# A comparison of crystals that contain silicon by densities of states near the Fermi level

For this report I calculated the densities of states near the Fermi level of 14 crystals that contain silicon with AM05, using Elk 10.4.9, and the results are collected in the table. For the geometry of each crystal I used structures relaxed earlier with PBE. The mean atomic mass in the table is not a result of my calculations. It follows directly from the formula of each crystal.

\begin{tabular}{lrr}
\hline
crystal & mean atomic mass (u) & DOS within 0.2 eV of the Fermi level (states/eV per atom) \\
\hline
CaSi (Cmcm) & 34 & 0.466 \\
TiSi2 (fluorite) & 35 & 1.119 \\
CoSi2 (fluorite) & 38 & 0.350 \\
NbCr2Si6 (C222) & 41 & 0.444 \\
Ni4Si3Ge (Pm) & 49 & 0.272 \\
Ti3Co3Si2Ge (P-6) & 50 & 0.821 \\
RuSi2 (fluorite) & 52 & 0.763 \\
NiPdSi (P-62m) & 64 & 0.245 \\
ZrSiTe (P4/nmm) & 82 & 0.252 \\
NiPdPt2Si4 (Pm) & 83 & 0.282 \\
YRu2ReSi2 (Cmmm) & 89 & 0.826 \\
NiPt2IrSi4 (Pm) & 94 & 0.253 \\
Co3W3Si2Ge (P-6) & 95 & 1.080 \\
Y4Pd4SiBi (P4/m) & 102 & 0.593 \\
\hline
\end{tabular}

As far as this table shows, the density of states near the Fermi level does not follow the mean atomic mass in any obvious way. At the top of the range for density of states near the Fermi level is TiSi2 with 1.119 states/eV per atom, and at the bottom is NiPdSi with 0.245 states/eV per atom.